For 9 films that contain arsenic, the electron affinity and band gap were calculated with revPBE using SIESTA. The results are collected in the following table. The crystal structures were relaxed beforehand with PBEsol.

| crystal | crystal structure | film | electron affinity (eV) | band gap (eV) |
|---|---|---|---|---|
| AlGaInAs3(010) | Cm | 6.2 Å | 4.54 | 0.388 |
| Tl3AsSe3(11-20) | R3m | 9.7 Å | 3.23 | 1.179 |
| Ga3SbAs2(010) | Imm2 | 12.3 Å | 3.68 | 0.675 |
| In2AsN(11-20) | P3m1 | 5.8 Å | 4.23 | 0.472 |
| MgSnAs2(11-20) | R3m | 8.6 Å | 4.29 | 0.693 |
| NaLiAsPN4(100) | I-4 | 4.9 Å | 1.61 | 2.522 |
| Al2GaIn3As3P3(010) | Cm | 18.4 Å | 3.88 | 1.155 |
| AlAs(10-10) | wurtzite | 17.4 Å | 3.53 | 1.624 |
| InAs(110) | zinc blende | 4.3 Å | 3.25 | 1.691 |

AlGaInAs3(010) shows the largest electron affinity, 4.54 eV, whereas NaLiAsPN4(100) shows the smallest, 1.61 eV. On the whole, the electron affinity is smaller where the band gap is larger, though the tendency is not strict. MgSnAs2(11-20) and Ga3SbAs2(010) run against this tendency. MgSnAs2(11-20) has the larger band gap of the two (0.693 eV against 0.675 eV), yet its electron affinity is larger (4.29 eV against 3.68 eV).